Density and volume per atom for a set of crystals that contain lead

For 12 crystals that contain lead I computed the density and volume per atom with PBEsol in the unnamed plane-wave code, and the results are collected in the table below. The mean atomic mass in the table is not a calculated result but follows directly from the formula.

```
crystal	mean atomic mass (u)	density (g/cm³)	volume per atom (Å³)
PbSbCl (P3m1)	121.47	6.47	31.165
HgPbSe2 (P-4m2)	141.43	6.98	33.647
Si3GePbC5 (R3m)	42.41	5.85	12.038
Cd2Pb2Te3Se (Pmmm)	137.62	7.88	28.984
SrPbO2 (P4/mmm)	81.70	7.95	17.055
SiPb5C2 (P3m1)	136.01	9.98	22.630
SnPb3O (Pm-3m)	151.26	10.05	24.989
NbPbS2 (P6_3/mmc)	91.06	7.10	21.283
Hf3PbO8 (Immm)	72.56	9.35	12.887
Pb5Te4Se (I4/mmm)	162.54	8.31	32.468
ZrNb2Pb3O9 (Cmmm)	69.51	8.54	13.515
Zn2PbTe2Se (Cm)	112.02	6.23	29.873
```

As a rough rule in this table, the volume per atom is larger for crystals whose mean atomic mass is higher, although not every pair follows it. This does not hold for SnPb3O and PbSbCl: the mean atomic mass of SnPb3O is higher (151.26 u compared with 121.47 u), but its volume per atom is smaller, 24.989 Å³ against 31.165 Å³. The volume per atom is largest for HgPbSe2, at 33.647 Å³, and smallest for Si3GePbC5, at 12.038 Å³.